Sulfur vacancies compared by defect formation energy, gap between filled and empty levels and maximum shift of a host atom

Each row gives one of 9 sulfur vacancies. The columns hold the defect formation energy, gap between filled and empty levels and maximum shift of a host atom, as calculated with PBE+D3(BJ) in the unnamed plane-wave code.

```
crystal    crystal structure                                                                               defect  defect formation energy (eV)  gap between filled and empty levels (eV)  max. shift of a host atom (Å)
Sn2SeS3                   Cm  S vacancy (site 1 of 3), +0.75% biaxial strain in the (100) plane, cell of 35 atoms                         1.971                                     0.232                           0.78
WS2                      R3m                                            S vacancy (site 2 of 2), cell of 35 atoms                         1.862                                     0.558                           0.09
SiSnS4                 P-4m2                                           S vacancy (next to 2 Sn), cell of 23 atoms                         0.950                                     0.000                           0.25
Ga8Se5S3                P3m1                                            S vacancy (site 1 of 3), cell of 47 atoms                         3.325                                     0.465                           0.28
Bi4Te3S3                C2/m                                            S vacancy (6-fold site), cell of 29 atoms                         2.168                                     0.000                           0.09
Ga3InSe3S               P3m1                  S vacancy, +2% biaxial strain in the (0001) plane, cell of 31 atoms                         3.429                                     0.210                           0.08
MoS2                P6_3/mmc               S vacancy, +0.75% biaxial strain in the (0001) plane, cell of 23 atoms                         1.895                                     0.158                           0.04
WMo3S8                  Pmm2                                            S vacancy (site 4 of 4), cell of 23 atoms                         3.342                                     0.212                           0.04
W3MoS8                  Pmm2                                            S vacancy (site 4 of 4), cell of 23 atoms                         3.481                                     0.427                           0.05
```

The S vacancy in Ga8Se5S3 and the S vacancy in WMo3S8 match closely in defect formation energy (3.325 eV, 3.342 eV). Their gap between filled and empty levels values of 0.465 eV and 0.212 eV do not. In this set, the gap between filled and empty levels does not follow the defect formation energy in any clear way. Split the table into the 3 crystals that contain tungsten and the rest. The mean gap between filled and empty levels is 0.399 eV for the first group and 0.177 eV for the second. All defects here carry no charge. Atoms are exchanged with the pure elements in computing their energies.